Table of band gap and effective electron mass for crystals of space group P2_1/m

Here are 12 crystals of space group P2_1/m with their band gap and effective electron mass. Every value comes from a PBE calculation run in VASP.

```
crystal,band gap (eV),electron mass (mₑ)
Sb2Te2S,0.358,0.172
CdSnO2,0.596,0.212
SiGeSnN4,1.530,0.266
Mg2Ga2O5,2.540,0.326
HfTiSe4,0.334,0.389
LaAsS3,1.357,0.438
KH2N,2.079,0.453
HfSiGeN4,2.155,0.454
HfTiS4,0.621,0.461
Li4H3BrO3,4.564,0.546
LaScO3,3.878,0.733
BaTeCNCl,2.676,1.643
```

A larger effective electron mass mostly comes with a larger band gap. Compare HfTiS4 with Mg2Ga2O5. HfTiS4 has a larger effective electron mass, 0.461 mₑ against 0.326 mₑ, and still its band gap, at 0.621 eV, is smaller than that of Mg2Ga2O5, at 2.540 eV. Of all the crystals here, BaTeCNCl has the largest effective electron mass (1.643 mₑ) and Sb2Te2S the smallest (0.172 mₑ).